**Results for crystals of space group Imm2: density and band gap**

This table covers 11 crystals of space group Imm2. The density and band gap shown for each were computed with PBE, and the runs were done in VASP.

```json
[
  {"crystal": "TaBi", "density (g/cm³)": 9.6, "band gap (eV)": 0.00},
  {"crystal": "YbH3", "density (g/cm³)": 8.9, "band gap (eV)": 0.00},
  {"crystal": "RhN", "density (g/cm³)": 8.0, "band gap (eV)": 0.00},
  {"crystal": "Zn5Ag2SiTe8", "density (g/cm³)": 5.4, "band gap (eV)": 0.04},
  {"crystal": "Cd3SeS2", "density (g/cm³)": 4.9, "band gap (eV)": 0.78},
  {"crystal": "SiC", "density (g/cm³)": 3.2, "band gap (eV)": 1.27},
  {"crystal": "Cd2S5", "density (g/cm³)": 3.1, "band gap (eV)": 0.00},
  {"crystal": "SrCl2", "density (g/cm³)": 3.0, "band gap (eV)": 5.23},
  {"crystal": "Al5Ga", "density (g/cm³)": 2.9, "band gap (eV)": 0.00},
  {"crystal": "B", "density (g/cm³)": 2.0, "band gap (eV)": 0.00},
  {"crystal": "Be3S2", "density (g/cm³)": 1.9, "band gap (eV)": 0.00}
]
```

We see no clear trend linking the band gap to the density in this set. The density is highest for TaBi, with 9.6 g/cm³, and lowest for Be3S2, with 1.9 g/cm³.